Calculations with r2SCAN+rVV10, performed in VASP, provide the change in volume per atom and maximum atomic spin moment of the 7 point defects in crystals that contain nitrogen tabulated below.

| crystal | crystal structure | defect | change in volume (%) | max. spin moment of an atom (μB) |
|---|---|---|---|---|
| Mg4VN4 | P-43m | 25% C | 1.34 | 0.00 |
| ZnSiN2 | Pna2_1 | 25% Ga | 3.32 | 0.15 |
| ReNCl4 | I4 | C-doped, cell of 24 atoms | -0.35 | 0.22 |
| BN | P-6m2 | 4.17% C | 0.59 | 0.31 |
| YSc2N3 | Pmmm | C-doped, cell of 24 atoms | 0.86 | 0.34 |
| NaLiSi2Ge2N6 | Cm | 16.7% C | 2.52 | 0.39 |
| Mg2Mn2N | Cmmm | Cd-doped, cell of 30 atoms | 0.67 | 4.09 |

No clear relation between change in volume per atom and maximum atomic spin moment can be seen in this table. The largest change in volume per atom in the table belongs to ZnSiN2 with 25% Ga (3.32 %), whereas the smallest change in volume per atom is found for C-doped ReNCl4 (-0.35 %).